**Computed density of states near the Fermi level and Fermi velocity for a set of crystals of two elements**

Calculated values of the density of states near the Fermi level and Fermi velocity are presented for 8 crystals of two elements. The calculations were carried out with VASP 6.6.1 at the r2SCAN level. Structural relaxation was carried out beforehand at the PBEsol level. Values of the mean atomic mass are derived from the formula rather than from the calculations.

| crystal | DOS within 0.2 eV of the Fermi level (states/eV per atom) | mean atomic mass (u) | mean Fermi velocity (×10⁵ m/s) |
|---|---|---|---|
| Ag2Sn (R-3m) | 0.3 | 111.48 | 11.714 |
| PtBi (NiAs type) | 0.4 | 202.03 | 9.425 |
| Ti2Pd (I4/mmm) | 0.6 | 67.38 | 4.670 |
| CuPt (P4/mmm) | 0.8 | 129.31 | 4.445 |
| MnFe (CsCl type) | 1.0 | 55.39 | 4.016 |
| ZrHf (WC type) | 0.7 | 134.86 | 3.685 |
| Co3Ir (Pmm2) | 0.8 | 92.25 | 3.418 |
| ZrTa (P-3m1) | 1.4 | 136.09 | 3.009 |

- In broad terms, the density of states near the Fermi level tends to be lower where the Fermi velocity is higher.
- CuPt and ZrHf run counter to this tendency. The Fermi velocity of CuPt (4.445 ×10⁵ m/s) exceeds that of ZrHf (3.685 ×10⁵ m/s), whereas the density of states near the Fermi level of CuPt (0.8 states/eV per atom) is higher than that of ZrHf (0.7 states/eV per atom).
- The highest density of states near the Fermi level in the table belongs to ZrTa (1.4 states/eV per atom), and the lowest to Ag2Sn (0.3 states/eV per atom).